Here we look at 16 crystals of space group P-4m2. Their elastic constant C12, density and maximum zone-centre phonon frequency without LO shift, given in the table, come from calculations with MACE-MPA-0 carried out in MACE. Unlike the other columns, the mean atomic mass needs no calculation of this kind, since it follows from the formula.

| crystal | mean atomic mass (u) | C12 (GPa) | density (g/cm³) | max. phonon at Γ, no LO shift (cm⁻¹) |
|---|---|---|---|---|
| RbScNiN2 | 43.4 | 88 | 3.81 | 603.59 |
| Cr3Ga2Fe3C2 | 48.7 | 102 | 7.22 | 550.36 |
| GaBP2 | 35.6 | 39 | 3.80 | 492.51 |
| RbTiCuN2 | 45.0 | 68 | 4.36 | 471.74 |
| InBP2 | 46.9 | 32 | 4.33 | 459.70 |
| AlBP2 | 24.9 | 31 | 2.63 | 455.47 |
| NbSnC2 | 58.9 | 44 | 6.26 | 412.84 |
| TiTa3Co8 | 88.5 | 160 | 11.60 | 348.73 |
| GaInP2 | 61.6 | 38 | 4.31 | 326.50 |
| LiTlSnAs2 | 96.0 | 20 | 5.11 | 266.71 |
| FeCo3Cu3W | 75.9 | 153 | 10.66 | 249.64 |
| Mn2Ni3Rh3 | 74.3 | 157 | 9.59 | 231.87 |
| Na2MnCoAs2 | 51.6 | 18 | 4.61 | 223.41 |
| Fe3Co3PtW | 90.4 | 180 | 12.24 | 218.04 |
| Fe2CuAuSb2 | 102.6 | 106 | 10.00 | 181.86 |
| TiNbSe4 | 76.1 | 76 | 5.89 | 181.08 |

The elastic constant C12 is highest for Fe3Co3PtW, at 180 GPa, and lowest for Na2MnCoAs2, at 18 GPa. The elastic constant C12 and the density tend to rise together: where the elastic constant C12 is higher, the density is usually higher too. RbScNiN2 and LiTlSnAs2 go against this tendency. RbScNiN2 has the higher elastic constant C12 (88 GPa against 20 GPa), yet its density is lower: 3.81 g/cm³ against 5.11 g/cm³.